## Calculated mean nearest-neighbour distance and density of crystals of space group P-3m1

This entry covers 9 crystals of space group P-3m1. Their mean nearest-neighbour distance and density were calculated with PBE+D3(BJ), using VASP 6.6.1.

```
crystal,mean nearest-neighbour distance (Å),density (g/cm³)
Cu3Bi2,2.5842,10.25
Re2SeS3,2.4173,8.75
WMoSe2S2,2.4484,7.48
Li2Ag4O3,2.1722,7.27
Hf2SeS3,2.5572,6.64
NbPtS4,2.4295,6.26
ZrHfSe2S2,2.6111,5.93
GeSnSe2S2,2.5776,5.09
AlB2N3,1.5917,2.32
```

Knowing the density of a crystal in this table says little about its mean nearest-neighbour distance. The mean nearest-neighbour distance is largest for ZrHfSe2S2, with 2.6111 Å. It is smallest for AlB2N3, with 1.5917 Å.